Here we compare Young's modulus, elastic constant C44, elastic constant C12 and volume per atom for 16 crystals that contain strontium. The values come from calculations with PET-OMat-S, run in UPET. These results say nothing about whether the crystals can all be made. Some are known only on paper.

```
crystal                    Young's modulus (GPa)  C44 (GPa)  C12 (GPa)  volume per atom (Å³)
Sr2TiMnO6 (P4/mmm)                         249.2     104.99         79                  12.0
BaSrHf2O6 (Fm-3m)                          247.1      87.26         80                  14.5
Sr2FeSO6 (Fm-3m)                           163.1      85.12        110                  11.3
SrZrO3 (cubic perovskite)                  223.4      73.57         74                  14.5
Sr2VPtO6 (P4/mmm)                          197.8      62.50        109                  12.6
SrHfSb2 (R-3m)                              68.1      43.08         28                  30.2
Ba3SrO4 (Pm-3m)                             96.8      36.32         42                  21.1
BaSrIn4As4 (P-3m1)                          66.7      28.65         22                  30.3
BaSrZnAs2 (P3m1)                            45.3      23.68         35                  30.2
SrCd3Se4 (Pm-3m)                            68.8      21.87         29                  25.9
SrTe (rock salt)                            50.4      14.84         13                  38.0
BaSrIn4Bi4 (P-3m1)                          38.9      14.25         22                  38.6
Sr10As5Br4Cl (R-3m)                         37.6      12.25         16                  33.6
Na5Sr2Bi3 (I4/mmm)                          24.8      11.20         13                  36.3
CsSrAl7Ge (P4mm)                            37.7       6.33         23                  23.6
SrLi2 (cubic Laves)                          6.5       4.57         12                  32.3
```

Of all the crystals here, Sr2TiMnO6 has the highest Young's modulus. Its value is 249.2 GPa. The lowest Young's modulus is that of SrLi2, 6.5 GPa. Look at elastic constant C44 and Young's modulus side by side. A higher elastic constant C44 usually comes with a higher Young's modulus.

Take BaSrIn4As4 and SrCd3Se4. BaSrIn4As4 has the higher elastic constant C44, 28.65 GPa against 21.87 GPa. But its Young's modulus is lower, 66.7 GPa against 68.8 GPa. A mean Young's modulus of 196.2 GPa holds for the 6 crystals that contain oxygen. The remaining crystals average 44.5 GPa.